# Table of volume per atom and density for crystals of space group P4/mmm

Calculated volume per atom and density are given here for 10 crystals of space group P4/mmm. The method is LDA, and the program is ABINIT. Unlike the other columns, the mean atomic mass follows directly from the formula.

| crystal | volume per atom (Å³) | mean atomic mass (u) | density (g/cm³) |
|---|---|---|---|
| SrCaHf2O6 | 13.103 | 58.07 | 7.4 |
| SrHf2PbO6 | 13.336 | 74.78 | 9.3 |
| IrRu | 13.459 | 146.64 | 18.1 |
| LiScPd2 | 14.542 | 66.18 | 7.6 |
| GaPt5P | 14.570 | 153.73 | 17.5 |
| InPt5P | 15.209 | 160.17 | 17.5 |
| TaAl3 | 15.957 | 65.47 | 6.8 |
| TaNbMo2 | 15.959 | 116.44 | 12.1 |
| Al2Mo | 18.259 | 49.97 | 4.5 |
| Sr2TeO | 27.204 | 79.71 | 4.9 |

Crystals with a higher mean atomic mass mostly have a higher density as well. The rule has exceptions. Compare Sr2TeO with SrCaHf2O6. The mean atomic mass of Sr2TeO is higher: 79.71 u against 58.07 u. The density of Sr2TeO is lower: 4.9 g/cm³ against 7.4 g/cm³. Density is mean atomic mass over volume per atom. The atoms of Sr2TeO are heavier than those of SrCaHf2O6. They also take up more room, 27.204 Å³ against 13.103 Å³. The larger volume makes Sr2TeO the less dense of the two. Averaged over the 3 crystals that contain strontium, the density is 7.2 g/cm³. Averaged over the others, it is 12.0 g/cm³.